Table lists 17 crystals that contain aluminium with minimum direct gap and effective hole mass, calculated with GLLB-SC in GPAW. Geometry from a prior relaxation with PBEsol. Note on mean atomic mass: derived from the formula only.

\begin{tabular}{lrrrr}
\hline
crystal & structure & mean atomic mass (u) & minimum direct gap (eV) & hole mass (mₑ) \\
\hline
AlBAs2 & P-4m2 & 47 & 1.1 & 0.24 \\
AlGa3AsP3 & Cm & 50 & 2.5 & 0.24 \\
Al4Sb3P & P-43m & 63 & 1.7 & 0.24 \\
GaAl3As4 & P-4m2 & 56 & 2.5 & 0.24 \\
Al2Ga3AsP4 & Cm & 46 & 2.8 & 0.30 \\
Al3GaAsP3 & Cm & 40 & 2.8 & 0.32 \\
Al2CdTe4 & I-4 & 97 & 2.9 & 0.34 \\
CaAlSiH & P3m1 & 24 & 1.8 & 0.38 \\
Al4As3P & Cm & 45 & 3.0 & 0.39 \\
Al2In2SeS3 & Pm & 57 & 3.0 & 0.55 \\
Al2InBN4 & P-42m & 29 & 3.4 & 0.57 \\
AlInS3 & R3c & 48 & 3.4 & 0.72 \\
YAl3N4 & C2/m & 28 & 3.6 & 0.75 \\
AlBN2 & Cm & 16 & 5.1 & 0.83 \\
CaZrAl2O6 & R32 & 28 & 6.5 & 1.23 \\
AlBO3 & R-3c & 17 & 10.1 & 1.45 \\
ScTa2AlO8 & P2 & 47 & 6.5 & 2.80 \\
\hline
\end{tabular}

Crystals with a larger effective hole mass mostly have a larger minimum direct gap as well. Counterexample: effective hole mass of CaAlSiH is larger than that of Al2Ga3AsP4 (0.38 mₑ, 0.30 mₑ), yet the minimum direct gap of CaAlSiH is smaller (1.8 eV, 2.8 eV). Crystals that contain oxygen: 3, mean effective hole mass 1.83 mₑ. All others: mean 0.44 mₑ.